## Ionisation energy, electron affinity and band gap across films with (110) faces

Here are ionisation energy, electron affinity and band gap for 16 films with (110) faces. All values come from PBE calculations run in GPAW. Structures come from an earlier relaxation with r2SCAN.

```
crystal	crystal structure	film	ionisation energy (eV)	electron affinity (eV)	band gap (eV)
CdO(110)	zinc blende	10.8 Å	5.651	5.203	0.4
SnSeS(110)	Imma	10.6 Å	5.798	5.178	0.6
InAs(110)	zinc blende	10.7 Å	4.750	4.040	0.7
CdS(110)	zinc blende	12.4 Å	5.982	4.483	1.5
K2SiF6(110)	Fm-3m	8.6 Å	8.229	1.475	6.8
ZnSiP2(110)	I-42d	5.7 Å	5.476	5.146	0.3
SnPbO3(110)	Cmcm	12.4 Å	5.282	3.584	1.7
AlSb(110)	–	9 Å, Sb at the surface	4.884	4.076	0.8
Cd2Sn3O8(110)	C2/m	10.9 Å	6.625	5.626	1.0
CdSiBi2(110)	I-42d	4.6 Å	4.366	3.944	0.4
GaN(110)	zinc blende	9.5 Å	5.737	4.070	1.7
AlN(110)	zinc blende	15.5 Å	5.606	2.777	2.8
NaNO2(110)	Imm2	6.1 Å	5.691	2.938	2.8
Si3Sn(110)	C2/m	7.7 Å, H-capped	4.893	3.142	1.8
PbSe(110)	rock salt	8.8 Å	4.410	3.309	1.1
BN(110)	zinc blende	5.1 Å	6.280	3.793	2.5
```

On the whole, crystals with a larger electron affinity have a smaller band gap, though not every pair follows this. Not every pair follows it. For Cd2Sn3O8(110) the electron affinity is 5.626 eV and for CdSiBi2(110) it is 3.944 eV, but the band gap of Cd2Sn3O8(110) (1.0 eV) is larger than that of CdSiBi2(110) (0.4 eV). Of all crystals in the table, K2SiF6(110) has the largest band gap (6.8 eV) and ZnSiP2(110) the smallest band gap (0.3 eV).